### Calculated effective hole mass, band gap and effective electron mass of crystals that contain lithium

The effective hole mass, band gap and effective electron mass of 16 crystals that contain lithium were computed at the LDA level with SIESTA 5.4.2. The table below gives the results. The crystal structures had been relaxed with PBE before these calculations.

```
crystal,hole mass (mₑ),band gap (eV),electron mass (mₑ)
Na2Li2B2O5 (P1),3.5,3.9,0.59
LiYZr2O6 (Amm2),1.7,3.3,0.55
NaLiTa2O6 (R3),2.6,3.1,0.86
LiPC2O6 (R32),3.2,2.7,2.09
Li7AuO4 (R-3m),2.1,2.5,1.80
CsLi3S2 (P-3m1),2.6,2.5,0.40
Li2TaAsO6 (R3),2.2,2.5,0.75
KLiTaNbO6 (R3),1.7,2.4,0.83
CsLiAu2S2 (C2/m),1.0,2.2,0.36
Li6TaNbO16 (C2),8.8,2.0,0.90
Li2NbBiO6 (R-3),2.2,1.1,0.81
KLiS2 (P3m1),0.9,1.0,0.46
RbLiS2 (P3m1),0.9,0.9,0.44
LiZnN (P-43m),0.4,0.8,0.14
LiNbS3 (R3c),0.7,0.7,0.58
LiAgPdO2 (Imm2),0.8,0.6,0.73
```

The largest effective hole mass in the table belonged to Li6TaNbO16 (8.8 mₑ), the smallest to LiZnN (0.4 mₑ). Where the effective hole mass was larger, the band gap was usually larger too.

An exception appeared between Li6TaNbO16 and LiYZr2O6. The effective hole mass was 8.8 mₑ for Li6TaNbO16 and 1.7 mₑ for LiYZr2O6, but the band gap was 2.0 eV and 3.3 eV, so the band gap of Li6TaNbO16 was smaller. The 4 crystals that contain tantalum had a mean effective hole mass of 3.8 mₑ. The others had a mean of 1.7 mₑ.

The calculations gave no information on whether each crystal can actually be made. Some of them exist only on paper.